The values in the table are computed ones: the mean nearest-neighbour distance, elastic constant C33 and elastic constant C44 of 13 crystals of space group P-6m2, from PET-OMat-S runs in UPET 0.3.1.

```
crystal	mean nearest-neighbour distance (Å)	C33 (GPa)	C44 (GPa)
Cu2AgSb	2.5922	128.48	26.25
Na6CS	2.6881	43.65	7.05
In2NiSnO6	2.0428	213.82	57.76
GaAg6Sn	2.9459	94.77	10.03
TaSbS2	2.5650	191.33	9.68
Cu6PtIr	2.5975	281.34	42.55
VCo2Pd2Ge	2.4529	286.58	23.85
CrMoB4	1.8965	624.56	216.60
Fe7Ru	2.4441	231.44	107.68
Ni2Ru2SiGe	2.4259	313.80	91.24
Co7Sn4	2.4952	237.28	28.70
LiMg7	3.1303	62.27	18.98
Co2PI	2.4180	165.77	5.86
```

Crystals with a higher elastic constant C44 tend to have a higher elastic constant C33 as well, though this is not a strict rule. The tendency does not hold for In2NiSnO6 and VCo2Pd2Ge. The elastic constant C44 of In2NiSnO6 is higher, 57.76 GPa compared with 23.85 GPa, but its elastic constant C33, 213.82 GPa, is lower than that of VCo2Pd2Ge, 286.58 GPa.